This table collects the calculated mean nearest-neighbour distance, density of states near the Fermi level and work function of 10 films with (0001) faces. SIESTA 5.4.2 serves for all calculations, which use AM05.

| crystal | crystal structure | film | mean nearest-neighbour distance (Å) | DOS within 0.2 eV of the Fermi level (states/eV per atom) | work function (eV) |
|---|---|---|---|---|---|
| AlCu6Sn(0001) | – | 8 Å, Al at the surface | 2.58 | 0.45 | 4.7 |
| Cu6SnSb(0001) | – | 8 Å, Sb at the surface | 2.59 | 0.37 | 4.3 |
| InCu6Sn(0001) | – | 8 Å, In at the surface | 2.59 | 0.43 | 4.4 |
| LiAu2Hg(0001) | – | 7 Å, Au at the surface | 2.78 | 0.35 | 4.2 |
| Li2Mn(0001) | – | 15 Å, Mn at the surface | 2.88 | 0.72 | 3.4 |
| Zr3Al(0001) | P6_3/mmc | 10.0 Å | 2.97 | 1.49 | 3.6 |
| Li(0001) | – | 15 Å, Li at the surface | 3.00 | 0.51 | 2.7 |
| Li2Mg(0001) | – | 15 Å, Mg at the surface | 3.05 | 0.52 | 3.3 |
| NaBi3(0001) | P6_3/mmc | 5.6 Å | 3.36 | 0.63 | 3.4 |
| La(0001) | P6_3/mmc | 9.1 Å | 3.59 | 1.67 | 2.3 |

The largest work function belongs to AlCu6Sn(0001) (4.7 eV) and the smallest work function to La(0001) (2.3 eV). A larger work function mostly goes with a smaller mean nearest-neighbour distance in this set. Compared with Li(0001), NaBi3(0001) has a larger work function (3.4 eV against 2.7 eV), yet a larger mean nearest-neighbour distance (3.36 Å against 3.00 Å), contrary to the trend. Averaged over the 3 crystals that contain tin, the work function is 4.5 eV. The other crystals give a mean of 3.3 eV.